Degree of spin polarisation near the Fermi level and density of states near the Fermi level for a set of crystals of space group F-43m

SIESTA calculations at the revPBE level gave the degree of spin polarisation near the Fermi level and density of states near the Fermi level of 6 crystals of space group F-43m shown in the table. Structural relaxation had been carried out beforehand with PBEsol.

```
crystal,degree of spin polarisation (%),DOS within 0.2 eV of the Fermi level (states/eV per atom)
MnCoNiGe,46.86,0.908
Fe2NiSi,47.90,0.842
CoCuAgMo,61.56,1.016
MnNiRhGe,34.66,0.780
MnNiPdGe,15.53,0.535
MnNiRhSn,33.82,0.734
```

A higher degree of spin polarisation near the Fermi level usually goes together with a higher density of states near the Fermi level in this table. One exception is Fe2NiSi. Its degree of spin polarisation near the Fermi level is higher than that of MnCoNiGe (47.90 % against 46.86 %), but its density of states near the Fermi level, 0.842 states/eV per atom, is lower than that of MnCoNiGe, 0.908 states/eV per atom. The degree of spin polarisation near the Fermi level is highest for CoCuAgMo (61.56 %) and lowest for MnNiPdGe (15.53 %). The 3 crystals that contain germanium have a mean degree of spin polarisation near the Fermi level of 32.35 %. For the others, the mean is 47.76 %.